Table of maximum shift of a host atom, defect formation energy and outward shift of the neighbours for lithium vacancies

The table covers 12 lithium vacancies. Their maximum shift of a host atom, defect formation energy and outward shift of the neighbours were obtained from calculations with PET-OMat-S in UPET.

| crystal | crystal structure | defect | max. shift of a host atom (Å) | defect formation energy (eV) | mean outward shift of neighbours (Å) |
|---|---|---|---|---|---|
| LiMgSb | half-Heusler | Li vacancy, cell of 23 atoms | 0.500 | 0.51 | -0.208 |
| Li | bcc | Li vacancy, cell of 53 atoms | 0.208 | 0.48 | -0.208 |
| Li7Sn2 | Cmmm | Li vacancy (site 1 of 6), cell of 35 atoms | 0.323 | 0.28 | -0.183 |
| Li6BiSb | R-3m | Li vacancy (next to 1 Bi, 10 Li and 3 Sb), −0.5% biaxial strain in the (0001) plane, cell of 31 atoms | 1.073 | 0.79 | -0.167 |
| Li3Sb | Fm-3m | Li vacancy (next to 8 Li), cell of 31 atoms | 0.146 | -0.10 | -0.146 |
| Li2Ga4PtRh | R-3m | Li vacancy, cell of 31 atoms | 0.177 | 0.59 | -0.120 |
| LiAl2Ir | Heusler | Li vacancy, cell of 31 atoms | 0.104 | 0.59 | -0.104 |
| Li16Nb2N8O | R-3 | Li vacancy (next to 6 Li and 4 N), cell of 26 atoms | 0.254 | 2.29 | -0.093 |
| Li3SbTe4 | P-43m | Li vacancy, cell of 31 atoms | 0.134 | 2.39 | 0.128 |
| LiIO3 | P6_3 | Li vacancy, cell of 29 atoms | 0.506 | 4.33 | 0.147 |
| K4Li2AsP | Amm2 | Li vacancy, −3% biaxial strain in the (001) plane, cell of 31 atoms | 0.238 | 1.39 | 0.189 |
| NaLi3H4 | Pm-3m | Li vacancy, cell of 31 atoms | 0.366 | 2.00 | 0.258 |

Crystals with a higher defect formation energy tend to have a larger outward shift of the neighbours as well. The Li vacancy in LiMgSb and the Li vacancy in Li3Sb do not follow this: the Li vacancy in LiMgSb has the higher defect formation energy (0.51 eV against -0.10 eV), but its outward shift of the neighbours is smaller (-0.208 Å against -0.146 Å). The defects are neutral, and their energies are for atoms exchanged with the pure elements.